## Point defects in crystals that contain tantalum: computed maximum gap near the Fermi level, change in volume per atom and distance to the site's neighbours

We calculated the maximum gap near the Fermi level, change in volume per atom and distance to the site's neighbours of 9 point defects in crystals that contain tantalum. The method was PBEsol, and the program was the unnamed code. The results are in the table.

| crystal | crystal structure | defect | max. gap near the Fermi level (eV) | change in volume (%) | mean distance to neighbours (Å) |
|---|---|---|---|---|---|
| Li5TaO5 | C2/m | Nb-doped, cell of 66 atoms | 3.5 | -0.061 | 1.985 |
| K3TaO8 | I-42m | Rb-doped, cell of 24 atoms | 3.3 | 1.685 | 2.753 |
| BaTaAlPbO6 | F-43m | Cl-doped, cell of 30 atoms | 2.9 | 6.632 | 2.514 |
| LiTaO3 | R3c | Ag-doped, cell of 70 atoms | 2.6 | -0.310 | 2.008 |
| Ta2O5 | Cmmm | 20% H | 2.2 | -8.166 | 1.875 |
| Ta3NbN4O4 | Cm | 8.33% C | 1.3 | 0.559 | 1.995 |
| Ta3VO10 | Pm | 5% F | 1.3 | 0.811 | 2.064 |
| Ta2NiO6 | P4_2/mnm | 12.5% Cr | 0.7 | -0.014 | 1.992 |
| Ba5Ta4O15 | P-3m1 | As-doped, cell of 24 atoms | 0.4 | 7.106 | 2.512 |

Knowing the change in volume per atom did not help to predict the maximum gap near the Fermi level here. The two were not clearly related. Nb-doped Li5TaO5 had the largest maximum gap near the Fermi level in the table, 3.5 eV. As-doped Ba5Ta4O15 had the smallest, 0.4 eV.